For 8 point defects in crystals that contain nitrogen I computed the maximum atomic spin moment and maximum shift of a host atom with PBE in VASP 6.6.1, and the results are collected in the table below.

| crystal | crystal structure | defect | max. spin moment of an atom (μB) | max. shift of a host atom (Å) |
|---|---|---|---|---|
| Al5GaN6 | Cm | Al interstitial, cell of 37 atoms | 0.161 | 1.187 |
| AlN | wurtzite | Al-on-N antisite, cell of 36 atoms | 0.245 | 0.745 |
| Al3InN4 | P-43m | Al vacancy, cell of 31 atoms | 0.406 | 0.343 |
| AlGa3InN5 | Cm | Ga vacancy (site 1 of 3), cell of 29 atoms | 0.432 | 0.269 |
| Sc6InN7 | Immm | Sc vacancy (site 1 of 3), cell of 27 atoms | 0.117 | 0.155 |
| Nb2VN3 | Pmn2_1 | N vacancy (next to 4 Nb and 2 V), cell of 23 atoms | 0.399 | 0.078 |
| Ti4Cr2CN | P-3m1 | N vacancy, cell of 31 atoms | 2.227 | 0.059 |
| TiNb2MoN4 | P-6m2 | N vacancy (next to 3 Mo and 3 Nb), cell of 31 atoms | 0.160 | 0.059 |

The 4 crystals that contain aluminium have a mean maximum shift of a host atom of 0.636 Å, against 0.088 Å for the rest. The maximum atomic spin moment does not follow the maximum shift of a host atom in any clear way in this set.